For 10 crystals that contain tin, we compute the volume per atom and density with PBE, using GPAW 26.7.0, and collect the results in the table below. The column for mean atomic mass needs no calculation, since the formula alone determines it.

```json
[
  {"crystal": "Si4Ge5Sn2C (P3m1)", "volume per atom (Å³)": 22.4, "density (g/cm³)": 4.47, "mean atomic mass (u)": 60.4},
  {"crystal": "Ge2SnS3 (P-3m1)", "volume per atom (Å³)": 21.6, "density (g/cm³)": 4.62, "mean atomic mass (u)": 60.0},
  {"crystal": "CsSn4As3 (P4/mmm)", "volume per atom (Å³)": 34.0, "density (g/cm³)": 5.09, "mean atomic mass (u)": 104.1},
  {"crystal": "Ba3ZrTiSnO9 (Amm2)", "volume per atom (Å³)": 14.2, "density (g/cm³)": 6.33, "mean atomic mass (u)": 54.3},
  {"crystal": "ZnSn2Te3 (P-3m1)", "volume per atom (Å³)": 29.5, "density (g/cm³)": 6.43, "mean atomic mass (u)": 114.3},
  {"crystal": "Ba2RuSnO6 (P4/mmm)", "volume per atom (Å³)": 14.0, "density (g/cm³)": 7.03, "mean atomic mass (u)": 59.0},
  {"crystal": "SnO2 (Pa-3)", "volume per atom (Å³)": 11.4, "density (g/cm³)": 7.29, "mean atomic mass (u)": 50.2},
  {"crystal": "InAuSn (P3m1)", "volume per atom (Å³)": 24.9, "density (g/cm³)": 9.58, "mean atomic mass (u)": 143.5},
  {"crystal": "In3Pt3Sn2 (Pmm2)", "volume per atom (Å³)": 23.3, "density (g/cm³)": 10.41, "mean atomic mass (u)": 145.9},
  {"crystal": "Cu2AgAuPd2Sn2 (Pm)", "volume per atom (Å³)": 16.9, "density (g/cm³)": 10.80, "mean atomic mass (u)": 110.3}
]
```

The mean atomic mass and the volume per atom mostly rise together: a higher mean atomic mass usually comes with a larger volume per atom. The trend breaks for In3Pt3Sn2 and CsSn4As3. Although the mean atomic mass of In3Pt3Sn2 is higher (145.9 u, compared with 104.1 u for CsSn4As3), the volume per atom of In3Pt3Sn2 is smaller (23.3 Å³, compared with 34.0 Å³). For the volume per atom, we find a mean of 13.2 Å³ among the 3 crystals that contain oxygen and a mean of 24.7 Å³ among the others.